# Elastic constant C13, volume per atom and elastic constant C11 of crystals that contain aluminium

Each row of the table belongs to one of 7 crystals that contain aluminium and gives elastic constant C13, volume per atom and elastic constant C11, calculated with AM05 in SIESTA.

```
crystal     structure  C13 (GPa)  volume per atom (Å³)  C11 (GPa)
GaAlSb2           R3m         26                 29.36      98.82
AlGaIn2Sb4      P-42m         28                 32.30      63.86
GaAlSb2         P-4m2         37                 29.35      99.48
Al2SbP          P-4m2         48                 24.92     122.58
GaAlAs2         P-4m2         50                 23.17     133.83
AlNi             R-3m         90                 12.18     252.78
AlInO3            R3m        122                 11.10     284.51
```

- AlInO3 shows the highest elastic constant C11 here (284.51 GPa), AlGaIn2Sb4 the lowest (63.86 GPa).
- Sorted by volume per atom, the crystals stand in exactly the reverse order of the one by elastic constant C11, without exception.
- A mean elastic constant C11 of 96.19 GPa belongs to the 4 crystals that contain antimony. For the remaining crystals it is 223.71 GPa.